**Gap between filled and empty levels and defect formation energy in a set of point defects in crystals that contain gallium**

For 9 point defects in crystals that contain gallium, the gap between filled and empty levels and defect formation energy were calculated with PBE using ABINIT. The results are collected in the following table.

| crystal | crystal structure | defect | gap between filled and empty levels (eV) | defect formation energy (eV) |
|---|---|---|---|---|
| Al2GaN3 | Cmc2_1 | Al-on-Ga antisite, cell of 24 atoms | 3.317 | −1.91 |
| YGa2InO6 | R3 | Y-on-In antisite, cell of 40 atoms | 2.471 | −4.58 |
| Ga2O3 | C2/m | O vacancy (site 1 of 3), cell of 29 atoms | 2.136 | 0.79 |
| GaIn4AsP4 | R3m | As-on-P antisite (site 3 of 4), cell of 30 atoms | 0.027 | −0.08 |
| Ga3BiP2 | I-4m2 | Ga interstitial, cell of 31 atoms | 0.000 | 1.48 |
| Al2Ga3P3N2 | R3m | N vacancy (1-fold site), cell of 29 atoms | 0.000 | 2.02 |
| ScGaN2 | R-3m | Sc vacancy, cell of 27 atoms | 0.000 | 8.24 |
| AlGaInP3 | P3m1 | P-on-Ga antisite, cell of 24 atoms | 0.000 | 2.44 |
| GaAlP2 | P-4m2 | P-on-Al antisite (site 1 of 2), cell of 24 atoms | 0.000 | 2.94 |

The data suggest an inverse link between defect formation energy and gap between filled and empty levels, in the sense that a smaller gap between filled and empty levels is mostly found together with a higher defect formation energy. Against this tendency, the Al-on-Ga antisite in Al2GaN3 has a higher defect formation energy than the Y-on-In antisite in YGa2InO6 (−1.91 eV and −4.58 eV) but a larger gap between filled and empty levels (3.317 eV and 2.471 eV).

The crystals the Sc vacancy in ScGaN2 and the Y-on-In antisite in YGa2InO6 mark the two ends of the range in defect formation energy, with 8.24 eV and −4.58 eV, respectively. The 3 crystals that contain indium have a mean defect formation energy of −0.74 eV, compared with 2.26 eV for the remaining ones. The defect energies are given for neutral defects, with atoms exchanged with the pure elements.